# Table of band gap and formation energy for crystals of space group C2

I have now computed band gap and formation energy for 20 crystals of space group C2 with PBEsol, running VASP, and the results are collected in the following table. The column of mean atomic mass is derived from the formula of each crystal rather than calculated. Some of these crystals exist only on paper, and calculations of this kind cannot show whether each of them can be made.

```
crystal	band gap (eV)	formation energy (eV/atom)	mean atomic mass (u)
HfSiGe2O8	4.33	-2.3701	39.99
ScGaSi2O7	4.15	-2.8390	25.71
LuScGe2O7	4.03	-2.7025	43.38
Nb2Pb3O8	2.91	-2.0187	71.95
BaTi2O5	2.10	-3.2078	39.13
AlGa3Cd2Se8	1.46	-0.6323	78.05
AlAgSiTe2Se2	1.44	-0.3349	82.30
KCrAs2O7	1.30	-1.5341	32.08
Sn2Se3S	1.15	-0.2759	84.40
ScInCu2W4O16	0.82	-2.0817	53.26
Tl3Cu5O4	0.82	-0.4530	82.91
InSbTe2Se	0.00	-0.1372	114.15
Ta3SiGe5	0.00	-0.3473	103.79
W2MoSi5Ge	0.00	-0.3645	75.19
NiSi	0.00	-0.3694	43.39
HfWSi2Ge2	0.00	-0.3173	93.96
Lu3YMg2	0.00	0.0647	110.40
Li3AgPt2H4	0.00	-0.3600	52.29
ZrHf3Si6Ge2	0.00	-0.6060	78.37
La3YTe4O4	0.00	-2.4098	90.00
```

I see a general tendency for a higher formation energy to go with a higher mean atomic mass. I note an exception in Li3AgPt2H4 compared with La3YTe4O4: its formation energy is higher (-0.3600 eV/atom versus -2.4098 eV/atom), while its mean atomic mass is lower (52.29 u versus 90.00 u). The 9 crystals that contain oxygen have a mean formation energy of -2.1796 eV/atom, while the others average -0.3346 eV/atom. I find the highest formation energy for Lu3YMg2, at 0.0647 eV/atom, and the lowest formation energy for BaTi2O5, at -3.2078 eV/atom. HfSiGe2O8 and La3YTe4O4 have nearly the same formation energy (-2.3701 eV/atom and -2.4098 eV/atom), yet their mean atomic mass differs clearly, at 39.99 u against 90.00 u.